## Worked example: formation energy and maximum zone-centre phonon frequency without LO shift of crystals of space group Fd-3m

Using PET-OMat-S as implemented in UPET, the formation energy and maximum zone-centre phonon frequency without LO shift were calculated for 16 crystals of space group Fd-3m. The results are shown below.

```
crystal  formation energy (eV/atom)  max. phonon at Γ, no LO shift (cm⁻¹)
V2C                         −0.4387                                 766.7
KOs2S6                      −0.1124                                 439.1
RbOs2S6                     −0.1309                                 436.9
Pt3S4                       −0.2935                                 398.0
LiZn                        −0.2272                                 391.0
LiAl                        −0.1882                                 361.3
LiGa                        −0.3256                                 347.8
Mn3S4                       −0.5728                                 334.2
SnS2                        −0.3849                                 306.2
LiCd                        −0.2711                                 305.1
MgAl                         0.0747                                 261.1
LiIn                        −0.2604                                 254.8
MnTe2                       −0.2385                                 226.0
ZnAl                         0.1486                                 201.7
NaAu                        −0.3100                                 189.5
NaSb                        −0.1221                                 144.2
```

- In this set, no crystal has a maximum zone-centre phonon frequency without LO shift above that of V2C (766.7 cm⁻¹), and none has one below that of NaSb (144.2 cm⁻¹).
- Comparing the formation energy and the maximum zone-centre phonon frequency without LO shift column, we find no clear trend between them.
- Consider LiAl 361.3 cm⁻¹, LiGa 347.8 cm⁻¹, LiIn 254.8 cm⁻¹. Here a single element moves down its group, and the maximum zone-centre phonon frequency without LO shift becomes smaller at each step.